# Crystals that contain carbon: elastic constant C13, transverse speed of sound, Poisson's ratio and minimum optical phonon frequency

The data set covers 7 crystals that contain carbon. For each crystal it gives elastic constant C13, transverse speed of sound, Poisson's ratio and minimum optical phonon frequency, calculated with PBEsol using VASP 6.6.1.

| crystal | structure | C13 (GPa) | transverse speed of sound (km/s) | Poisson's ratio | min. optical phonon at Γ (cm⁻¹) |
|---|---|---|---|---|---|
| K2SrC2O6 | R-3m | 29.20 | 2.6 | 0.31 | 63.12 |
| MgCO3 | R-3c | 60.97 | 4.7 | 0.25 | 213.23 |
| ZrTiC | R3m | 72.14 | 3.8 | 0.25 | 227.63 |
| Si9C | I-4 | 74.47 | 5.4 | 0.23 | 179.47 |
| NbC | WC type | 145.35 | 3.7 | 0.34 | 502.53 |
| HfTi2C3 | P-3m1 | 145.83 | 4.8 | 0.21 | 167.87 |
| Nb2Si2CN | P4mm | 165.85 | 4.6 | 0.26 | 146.64 |

The transverse speed of sound ranges from 2.6 km/s for K2SrC2O6 to 5.4 km/s for Si9C. The transverse speeds of sound mostly run against the Poisson's ratios. A crystal with a higher Poisson's ratio usually has a lower transverse speed of sound. Si9C and HfTi2C3 are one exception to this. The Poisson's ratio of Si9C is higher (0.23 against 0.21). Its transverse speed of sound is higher (5.4 km/s against 4.8 km/s).